# Calculated formation energy and maximum atomic spin moment of crystals of space group P3m1

Below, 13 crystals of space group P3m1 are listed together with their formation energy and maximum atomic spin moment. All values were computed in Quantum ESPRESSO with PBEsol.

```
crystal      formation energy (eV/atom)  max. spin moment of an atom (μB)
CoPd                               0.08                              2.03
Mn2CuSe2S                         -0.30                              3.85
Mg5CoO6                           -2.32                              2.38
ZnCoO2                            -1.03                              2.37
CoRu                               0.14                              1.54
MnHgS2                            -0.30                              4.06
TiAlInP3                          -0.33                              0.57
Fe6Si3Ge2Sn                       -0.26                              1.20
HfCrN2                            -0.96                              1.75
Mn2Co3Pd                           0.11                              1.83
HfCrWN3                           -0.85                              1.91
MnCoPt2                            0.04                              3.26
CdCuO2                            -0.69                              0.54
```

A comparison of the formation energy and maximum atomic spin moment columns reveals no consistent trend. Separating the 3 crystals that contain oxygen from the others gives mean formation energies of -1.35 eV/atom and -0.26 eV/atom, respectively. CoRu and Mg5CoO6 mark the two ends of the formation energy range, at 0.14 eV/atom and -2.32 eV/atom respectively.

Calculations such as these cannot establish that every crystal listed can be made. Some of them exist only on paper.